The table lists the Fermi velocity, density, density of states near the Fermi level and volume per atom of 12 crystals of two elements, calculated with revPBE in SIESTA 5.4.2.

```
crystal   structure  mean Fermi velocity (×10⁵ m/s)  density (g/cm³)  DOS within 0.2 eV of the Fermi level (states/eV per atom)  volume per atom (Å³)
LiZn      CsCl type                           10.88             4.11                                                       0.31                14.608
NiSi2      fluorite                            7.03             4.65                                                       0.31                13.684
NbW            Cmmm                            6.89            13.37                                                       0.69                17.184
TaC        P6_3/mmc                            6.25            12.06                                                       0.44                13.289
NbW2      CdI2 type                            5.50            14.57                                                       0.80                17.498
LuMg3    Cu3Au type                            5.43             4.12                                                       0.79                24.999
Hf2Au        I4/mmm                            4.91            14.77                                                       0.36                20.760
LaGa2        P6/mmm                            4.86             6.19                                                       0.53                24.905
NiSn           R-3m                            4.63             8.43                                                       0.82                17.477
NbW3     Cu3Au type                            3.39            15.51                                                       1.49                17.254
LaBi      CsCl type                            3.27             8.33                                                       0.99                34.654
YZn       CsCl type                            3.05             5.53                                                       1.14                23.152
```

At the upper end of the range of volume per atom lies LaBi with 34.654 Å³. At the lower end lies TaC with 13.289 Å³. The Fermi velocity and the volume per atom largely run in opposite directions: the larger the volume per atom, the lower the Fermi velocity in most cases. One deviation is found for LuMg3 and NbW3. The volume per atom is 24.999 Å³ for LuMg3 and 17.254 Å³ for NbW3, while the Fermi velocity is 5.43 ×10⁵ m/s and 3.39 ×10⁵ m/s, so the Fermi velocity of LuMg3 is higher despite its larger volume per atom.